The table below lists the surface energy and band gap of 8 films that contain tellurium, all calculated with PBEsol in GPAW 26.7.0.

| crystal | crystal structure | film | surface energy (J/m²) | band gap (eV) |
|---|---|---|---|---|
| ZrTe(10-10) | NiAs type | 6.4 Å | 0.7 | 0.0 |
| PdTeSe(11-20) | P3m1 | 5.8 Å | 0.7 | 0.0 |
| ReTe2(001) | Pa-3 | 6.5 Å | 0.3 | 0.0 |
| CdTe(10-10) | P3_121 | 17.0 Å | 0.5 | 0.5 |
| Ge4TeSeS2(010) | Cm | 4.0 Å | 0.3 | 0.9 |
| NaSbTeSe(11-20) | R3m | 4.2 Å | 0.2 | 1.6 |
| AlCuTe2(11-20) | R-3m | 4.0 Å | 0.2 | 1.8 |
| ZnCd2Te3(110) | Cmc2_1 | 4.4 Å | 0.2 | 2.4 |

Broadly, where the surface energy is higher, the band gap is smaller. Compare CdTe(10-10) and ReTe2(001). CdTe(10-10) has the higher surface energy, 0.5 J/m² against 0.3 J/m², yet the band gap of CdTe(10-10), at 0.5 eV, is larger than the 0.0 eV of ReTe2(001).